Below are maximum zone-centre phonon frequency without LO shift, elastic constant C11 and Debye temperature of 13 crystals of space group I-42d. All values were calculated with PET-OMAD-S in UPET.

\begin{tabular}{lrrr}
\hline
crystal & max. phonon at Γ, no LO shift (cm⁻¹) & C11 (GPa) & elastic Debye temperature (K) \\
\hline
InCuTe2 & 181.6 & 62.6 & 186.9 \\
GaCuTe2 & 201.5 & 71.3 & 214.9 \\
MgSnAs2 & 280.4 & 65.9 & 237.4 \\
Y2CdS4 & 330.6 & 71.3 & 283.7 \\
Ga2AsP & 358.8 & 107.6 & 351.4 \\
LiGaS2 & 383.5 & 64.7 & 332.3 \\
MgSiAs2 & 384.9 & 89.6 & 297.4 \\
ZnSiAs2 & 388.2 & 111.1 & 362.0 \\
BeSnSb2 & 488.8 & 74.5 & 234.7 \\
CuSbN2 & 590.9 & 154.2 & 324.1 \\
BeSnP2 & 591.8 & 116.2 & 406.1 \\
GaAlN2 & 703.8 & 271.7 & 707.8 \\
LiPN2 & 1024.9 & 257.6 & 906.8 \\
\hline
\end{tabular}

Crystals with a higher maximum zone-centre phonon frequency without LO shift mostly have a higher Debye temperature as well. An exception: BeSnSb2 has a higher maximum zone-centre phonon frequency without LO shift than Ga2AsP (488.8 cm⁻¹ against 358.8 cm⁻¹), while its Debye temperature is lower (234.7 K against 351.4 K). Mean Debye temperature: 646.2 K for the 3 crystals that contain nitrogen, 290.7 K for the rest. Of all crystals here, LiPN2 has the highest Debye temperature and InCuTe2 the lowest.